# Selected point defects in crystals that contain carbon: calculated defect formation energy and maximum shift of a host atom

Listed below are 12 point defects in crystals that contain carbon with their defect formation energy and maximum shift of a host atom. All values were computed with r2SCAN using the unnamed plane-wave code.

```json
[
  {"crystal": "C", "crystal structure": "P6_3/mmc", "defect": "F interstitial, cell of 73 atoms", "defect formation energy (eV)": 12.2, "max. shift of a host atom (Å)": 0.531},
  {"crystal": "SiC4", "crystal structure": "R-3m", "defect": "C-on-Si antisite, cell of 70 atoms", "defect formation energy (eV)": 1.8, "max. shift of a host atom (Å)": 0.193},
  {"crystal": "Si4SnC5", "crystal structure": "R3m", "defect": "C vacancy (site 2 of 5), cell of 29 atoms", "defect formation energy (eV)": 5.3, "max. shift of a host atom (Å)": 0.181},
  {"crystal": "Zr5Sn2C3", "crystal structure": "R-3m", "defect": "Zr vacancy (site 2 of 3), cell of 29 atoms", "defect formation energy (eV)": 4.5, "max. shift of a host atom (Å)": 0.156},
  {"crystal": "Si2GeSnC2", "crystal structure": "I-4m2", "defect": "Ge-on-Sn antisite, cell of 30 atoms", "defect formation energy (eV)": -0.5, "max. shift of a host atom (Å)": 0.151},
  {"crystal": "Ti3CN2", "crystal structure": "C2/m", "defect": "Ti vacancy (site 2 of 4), cell of 35 atoms", "defect formation energy (eV)": 4.7, "max. shift of a host atom (Å)": 0.125},
  {"crystal": "Zr3C2", "crystal structure": "R-3c", "defect": "C vacancy, cell of 29 atoms", "defect formation energy (eV)": 1.7, "max. shift of a host atom (Å)": 0.106},
  {"crystal": "Zr2CN", "crystal structure": "P4/mmm", "defect": "C vacancy, cell of 31 atoms", "defect formation energy (eV)": 1.6, "max. shift of a host atom (Å)": 0.093},
  {"crystal": "Si2GeC", "crystal structure": "P3m1", "defect": "Ge-on-Si antisite (4-fold site), cell of 36 atoms", "defect formation energy (eV)": 0.6, "max. shift of a host atom (Å)": 0.061},
  {"crystal": "SiC", "crystal structure": "R3m", "defect": "C vacancy (site 5 of 5), cell of 69 atoms", "defect formation energy (eV)": 4.7, "max. shift of a host atom (Å)": 0.052},
  {"crystal": "Ti3WC2", "crystal structure": "Ima2", "defect": "Ti-on-W antisite, cell of 24 atoms", "defect formation energy (eV)": -1.0, "max. shift of a host atom (Å)": 0.049},
  {"crystal": "TiNbCN", "crystal structure": "C2/m", "defect": "Ti-on-Nb antisite, cell of 32 atoms", "defect formation energy (eV)": -1.1, "max. shift of a host atom (Å)": 0.039}
]
```

The table shows a broad positive relation between maximum shift of a host atom and defect formation energy: a larger maximum shift of a host atom usually accompanies a higher defect formation energy. An exception is the Ge-on-Sn antisite in Si2GeSnC2: its maximum shift of a host atom is larger than that of the C vacancy in SiC (0.151 Å against 0.052 Å), yet its defect formation energy is lower (-0.5 eV against 4.7 eV). Another exception concerns the C-on-Si antisite in SiC4 and the Ti vacancy in Ti3CN2. Although the C-on-Si antisite in SiC4 has a larger maximum shift of a host atom than the Ti vacancy in Ti3CN2 (0.193 Å against 0.125 Å), its defect formation energy is lower: 1.8 eV against 4.7 eV. The defect formation energy is highest for the F interstitial in C and lowest for the Ti-on-Nb antisite in TiNbCN, at 12.2 eV and -1.1 eV respectively.

Energies are for neutral defects. Atoms removed or added are exchanged with the pure elements.